Each row of the table is one of 8 crystals that contain vanadium. The columns hold Poisson's ratio and transverse speed of sound, and these were computed in MACE 0.3.16 with MACE-MPA-0.

| crystal | Poisson's ratio | transverse speed of sound (km/s) |
|---|---|---|
| VW2Si6 (C2/m) | 0.23 | 4.564 |
| ZrTaVSi6 (P2) | 0.23 | 4.431 |
| ZrTiVN3 (P3m1) | 0.29 | 4.292 |
| Zr3V2N5 (Immm) | 0.29 | 4.039 |
| CaNbVO6 (P-1) | 0.27 | 3.462 |
| V2MnCo (P4/mmm) | 0.35 | 2.919 |
| HfVC (P3m1) | 0.31 | 2.531 |
| V3Ge2Sn2C3 (P3m1) | 0.40 | 1.909 |

The transverse speed of sound is highest for VW2Si6 (4.564 km/s) and lowest for V3Ge2Sn2C3 (1.909 km/s). Most crystals with a higher transverse speed of sound have a lower Poisson's ratio. This is a tendency, not a strict rule. Not every pair fits. Compare ZrTiVN3 (transverse speed of sound 4.292 km/s, Poisson's ratio 0.29) with CaNbVO6 (transverse speed of sound 3.462 km/s, Poisson's ratio 0.27). The transverse speed of sound is higher for ZrTiVN3, and yet the Poisson's ratio is higher. Of the crystals in the table, 3 contain zirconium. These have a mean transverse speed of sound of 4.254 km/s. The other crystals have a mean of 3.077 km/s.